Net spin moment per atom, density and volume per atom of crystals that contain iridium

Using GPAW 26.7.0, the net spin moment per atom, density and volume per atom were calculated at the PBE level for 10 crystals that contain iridium, and the values are summarised in the following table.

| crystal | structure | net moment per atom (μB) | density (g/cm³) | volume per atom (Å³) |
|---|---|---|---|---|
| FeIr3 | Cu3Au type | 0.8 | 18.80 | 14.0 |
| AgIr | R-3m | 0.2 | 15.76 | 15.8 |
| Ni2Cu3PtIr3 | P31m | 0.2 | 15.05 | 13.2 |
| Ta3Ir4MoSi4 | Pm | 0.1 | 14.19 | 14.8 |
| Co2NiIr | Pmm2 | 1.1 | 12.76 | 12.0 |
| NbCoNiIr | Pmmm | 0.2 | 12.61 | 13.3 |
| Co9RhIr2 | P-62m | 1.4 | 11.64 | 12.1 |
| MnIrSb | half-Heusler | 1.0 | 10.76 | 19.0 |
| IrMoTe2Se2 | P2/m | 0.2 | 8.65 | 22.5 |
| Sr2NiIrO6 | I4/m | 0.5 | 7.00 | 12.4 |

Values of the density range from 7.00 g/cm³ for Sr2NiIrO6 to 18.80 g/cm³ for FeIr3. The density gives no useful indication of the net spin moment per atom for the crystals listed here. The density of Co2NiIr (12.76 g/cm³) is close to that of NbCoNiIr (12.61 g/cm³), whereas their net spin moments per atom differ appreciably (1.1 μB and 0.2 μB). These calculations cannot establish whether every crystal considered here can actually be synthesised. Some are known only as hypothetical structures.